**Data set: crystals that contain cerium and their volume per atom and density**

The table lists 6 crystals that contain cerium together with their volume per atom and density. All values were calculated with HSE06 in the unnamed plane-wave code.

| crystal | volume per atom (Å³) | density (g/cm³) |
|---|---|---|
| CeS (rock salt) | 21.81 | 6.554 |
| Ba2CeRuO6 (Fm-3m) | 14.73 | 6.899 |
| CeO2 (fluorite) | 13.08 | 7.282 |
| CeSnO4 (P4/mmm) | 12.03 | 7.430 |
| CeSnO4 (R-3m) | 11.98 | 7.457 |
| CeSnO4 (P4/nmm) | 11.97 | 7.467 |

Here the relation is strict. Ranking by the density gives precisely the reversed ranking by the volume per atom. Some crystals here contain tin, namely 3 of them. Their density averages 7.451 g/cm³. The rest average 6.912 g/cm³.